We ran r2SCAN calculations in GPAW on 14 crystals of two elements, and the table shows the resulting formation energy and density of states near the Fermi level. The mean atomic mass is not a result of the calculations but follows directly from the chemical formula.

| crystal | structure | mean atomic mass (u) | formation energy (eV/atom) | DOS within 0.2 eV of the Fermi level (states/eV per atom) |
|---|---|---|---|---|
| ScBr2 | fluorite | 68.3 | -1.52 | 2.006 |
| Zr2Ni | I4/mcm | 80.4 | -0.32 | 0.940 |
| Ru2N | rutile | 72.0 | 0.40 | 0.855 |
| YBi | CsCl type | 148.9 | -0.75 | 0.798 |
| V3Zn | Cu3Au type | 54.6 | 0.02 | 0.789 |
| TaMo | R-3m | 138.4 | -0.11 | 0.768 |
| Pd2Ge | P6_3/mmc | 95.2 | -0.37 | 0.482 |
| NbMo3 | Cmmm | 95.2 | -0.06 | 0.475 |
| Hf2Al3 | Fdd2 | 87.6 | -0.49 | 0.466 |
| HfW2 | cubic Laves | 182.1 | -0.17 | 0.399 |
| Cu7Rh | P-6m2 | 68.5 | 0.23 | 0.377 |
| NiSi | P4/mmm | 43.4 | -0.24 | 0.377 |
| AgSn | CsCl type | 113.3 | 0.21 | 0.334 |
| ZrSi | rock salt | 59.7 | -0.77 | 0.218 |

The highest formation energy in the table belongs to Ru2N (0.40 eV/atom), and the lowest to ScBr2 (-1.52 eV/atom). Knowing the formation energy of a crystal here does not tell you much about its density of states near the Fermi level, since the two are not related in any obvious way.